## A table of mean nearest-neighbour distance, longitudinal speed of sound and Debye temperature for crystals of space group I4/mmm

Calculations with SevenNet-l3i5+D3(BJ), carried out in SevenNet, give the mean nearest-neighbour distance, longitudinal speed of sound and Debye temperature of the 8 crystals of space group I4/mmm listed below.

| crystal | mean nearest-neighbour distance (Å) | longitudinal speed of sound (km/s) | elastic Debye temperature (K) |
|---|---|---|---|
| Sc4AlN5 | 2.123 | 9.879 | 881 |
| Li2MgSb2O7 | 2.021 | 6.537 | 559 |
| Zr4HfO10 | 2.209 | 7.219 | 547 |
| Na2La2Si3O10 | 1.890 | 5.902 | 542 |
| Zr2N2O | 2.054 | 6.663 | 341 |
| Na5Cl4F | 2.561 | 4.532 | 289 |
| Sr4Sb2O | 2.819 | 3.788 | 218 |
| Cs2SnI4Br2 | 3.064 | 1.982 | 96 |

With 9.879 km/s, Sc4AlN5 shows the highest longitudinal speed of sound of the set, whereas Cs2SnI4Br2, at 1.982 km/s, shows the lowest longitudinal speed of sound. In most cases, a crystal with a higher longitudinal speed of sound also has a higher Debye temperature. For Zr4HfO10 and Li2MgSb2O7 the tendency does not hold. With 7.219 km/s, the longitudinal speed of sound of Zr4HfO10 is higher than the 6.537 km/s of Li2MgSb2O7, yet its Debye temperature, 547 K, is lower than 559 K.

These calculations leave open whether each crystal can be made. Several may exist only on paper.